## Volume per atom and Fermi velocity in a set of crystals of two elements

For 12 crystals of two elements, the volume per atom and Fermi velocity were calculated with PBE+D3 using CP2K, and the results are collected in the table below.

```
crystal,volume per atom (Å³),mean Fermi velocity (×10⁵ m/s)
Ca2O (R-3m),21.474,2.45
LuS (NiAs type),19.351,4.68
Ca2As (antifluorite),27.946,5.26
InAs (P4/mmm),23.945,10.77
Li3In (Fm-3m),17.775,8.69
Ca2P (R-3m),33.850,2.93
CaGa2 (P6/mmm),22.216,6.92
BaTl2 (P6/mmm),35.156,5.61
SiC (Pmma),10.610,8.56
Li3Pb (Fm-3m),18.361,8.99
LaSe (rock salt),27.952,8.30
AgF (rock salt),15.679,2.01
```

The volume per atom ranges from 10.610 Å³ for SiC up to 35.156 Å³ for BaTl2. Within this set, knowing the Fermi velocity of a crystal says little about its volume per atom.